**Log entry: surface energy and mean nearest-neighbour distance of films with (11-20) faces that contain phosphorus**

Table of surface energy and mean nearest-neighbour distance for 10 films with (11-20) faces that contain phosphorus. The calculations were done in UPET 0.3.1 with PET-MAD-S 1.6.

| crystal | crystal structure | film | surface energy (J/m²) | mean nearest-neighbour distance (Å) |
|---|---|---|---|---|
| B2PN(11-20) | P3m1 | 7.2 Å | 0.124 | 1.629 |
| AlGaPN(11-20) | R3m | 8.6 Å | 0.510 | 1.933 |
| GaBP2(11-20) | P3m1 | 8.8 Å | 0.671 | 2.040 |
| AlGa2P3(11-20) | P3m1 | 7.7 Å | 0.920 | 2.331 |
| In3AsPN(11-20) | P3m1 | 6.0 Å | 0.593 | 2.339 |
| Zn2PI(11-20) | R3m | 6.0 Å | 0.380 | 2.354 |
| Al2SbP(11-20) | R3m | 8.3 Å | 0.636 | 2.425 |
| Al5SbAs3P(11-20) | R3m | 8.1 Å | 0.752 | 2.427 |
| In2SbP(11-20) | P3m1 | 8.7 Å | 0.403 | 2.601 |
| Ca2PI(11-20) | R-3m | 4.3 Å | 0.647 | 2.809 |

We see no clear connection between surface energy and mean nearest-neighbour distance for these crystals. The 4 crystals that contain aluminium have a mean surface energy of 0.705 J/m². For the others the mean is 0.470 J/m².